All values in the table were calculated with LDA in GPAW 26.7.0 and give the density and minimum optical phonon frequency of 11 crystals of three elements.

```
crystal                density (g/cm³)  min. optical phonon at Γ (cm⁻¹)
B2PN (Amm2)                      2.346                              128
NaBSe2 (P3m1)                    3.996                              -71
TiNbSi2 (Pmmm)                   5.627                              -72
GaAlN2 (P4/mmm)                  5.891                              239
ZnHgSe2 (R3m)                    7.150                               32
HgZnTe2 (R3m)                    7.239                               28
GaAuTe2 (P3m1)                   7.404                               26
ZnHg4Te5 (Imm2)                  7.863                               21
TiGaNi2 (Heusler)                8.185                              123
TiAlAu (half-Heusler)            8.391                              237
HfAg3C (Pm-3m)                  11.143                              -31
```

In the table, the highest minimum optical phonon frequency belongs to GaAlN2 (239 cm⁻¹) and the lowest minimum optical phonon frequency to TiNbSi2 (-72 cm⁻¹). The data show no clear connection between the density and the minimum optical phonon frequency. Where a frequency is negative, it stands for an imaginary mode, and the structure is then not stable in this form.